For 9 point defects in crystals that contain selenium, the defect formation energy and maximum shift of a host atom were calculated with PBE+D3(BJ) using the unnamed plane-wave code, and the results are collected in the table below.

```
crystal     crystal structure                                                                       defect  defect formation energy (eV)  max. shift of a host atom (Å)
Pt2SnSe6                  R-3                                          Sn-on-Se antisite, cell of 36 atoms                           0.5                           0.15
NbMoSe2S2                P3m1                                   S vacancy (next to 3 Mo), cell of 23 atoms                           3.6                           0.06
Sb2Se3                   Pnma                                             O interstitial, cell of 41 atoms                           0.0                           0.69
Hf5Se3S7                 P3m1                                   Hf vacancy (site 3 of 5), cell of 44 atoms                           6.6                           1.88
TiSn3Se4S4               P3m1                                                 Ti vacancy, cell of 47 atoms                           4.9                           1.11
SiSe2                    Ibam                                             F interstitial, cell of 37 atoms                          -1.7                           0.65
In4TeSeS2                P3m1  Cu interstitial, −1.5% biaxial strain in the (0001) plane, cell of 33 atoms                           1.3                           0.31
Mo4SeS7                  P3m1                                   Mo vacancy (site 3 of 4), cell of 47 atoms                           5.8                           0.11
Bi2Se3                   Pnma                                             F interstitial, cell of 41 atoms                          -2.0                           0.20
```

No clear connection between the maximum shift of a host atom and the defect formation energy can be discerned in these data. Among these crystals, the maximum shift of a host atom is largest for the Hf vacancy in Hf5Se3S7 (1.88 Å) and smallest for the S vacancy in NbMoSe2S2 (0.06 Å). The defects considered are neutral. Their energies are given for atoms exchanged with the pure elements.